## Crystals that contain molybdenum, calculated bulk modulus, Young's modulus and minimum optical phonon frequency

The table lists the bulk modulus, Young's modulus and minimum optical phonon frequency of 12 crystals that contain molybdenum, calculated with MACE-MPA-0+D3(BJ) in MACE. Unlike the other columns, the mean atomic mass is obtained directly from the formula and not from the calculations.

```
crystal           mean atomic mass (u)  bulk modulus (GPa)  Young's modulus (GPa)  min. optical phonon at Γ (cm⁻¹)
WMoTe4 (P-6m2)                  131.70               47.47                     71                             19.8
WMoTeS3 (Pmn2_1)                 83.93               52.89                     80                             17.6
W2Mo2TeSe7 (Pm)                 103.33               54.94                     79                             59.2
Mo4Te2SeS5 (Cm)                  73.19               55.74                     75                             63.0
WMoTeSe3 (P2/m)                 107.38               57.66                     80                             21.6
W4MoS10 (Cm)                     76.79               61.51                     97                             51.6
W2Mo2SeS7 (P3m1)                 71.91               69.86                    103                             15.4
WMo2Se3S3 (Cm)                   78.76               70.74                    109                             92.0
W2Mo2SeS7 (Cm)                   71.91               70.93                    113                             26.5
WMo3S8 (Pmm2)                    60.68               73.74                    107                             22.5
Mo3Se2S4 (Cm)                    63.78               81.09                    120                            109.9
Mo4SeS7 (Cm)                     57.27               81.97                    111                             25.1
```

In general, the Young's modulus is higher where the bulk modulus is higher. Mo4Te2SeS5 and WMoTeS3 are one exception. Mo4Te2SeS5 has the higher bulk modulus of the two, 55.74 GPa compared with 52.89 GPa, while its Young's modulus, 75 GPa, is lower than that of WMoTeS3, 80 GPa.